For 12 crystals that contain tungsten, we calculated the Young's modulus, minimum optical phonon frequency and Debye temperature. The calculations used PET-OMat-S and were carried out in UPET.

```
crystal,structure,Young's modulus (GPa),min. optical phonon at Γ (cm⁻¹),elastic Debye temperature (K)
Ag6WSiO8,R3,32,41,178.73
VWN2,Pmm2,510,204,655.93
TaNbWMo3,Cmm2,225,60,340.21
NbW2Mo,P4mm,269,127,353.22
Co6W,I4/mmm,248,88,433.11
W3Mo5,Cmm2,319,48,399.62
RuW,P4/mmm,327,136,379.48
WN,NiAs type,348,106,437.41
WMoO6,P2_1,122,58,415.60
ZrNbW2N4,Pmm2,433,154,570.28
ZrWN2,Pmm2,445,188,587.99
Ru6W,I4/mmm,367,81,450.71
```

VWN2 has the highest Debye temperature in the table. The lowest belongs to Ag6WSiO8. In most cases, the crystals with the higher Young's modulus also show the higher Debye temperature. The tendency does not hold for NbW2Mo and WMoO6. Of the two, NbW2Mo has the higher Young's modulus, at 269 GPa compared with 122 GPa. But its Debye temperature of 353.22 K is lower than the 415.60 K of WMoO6.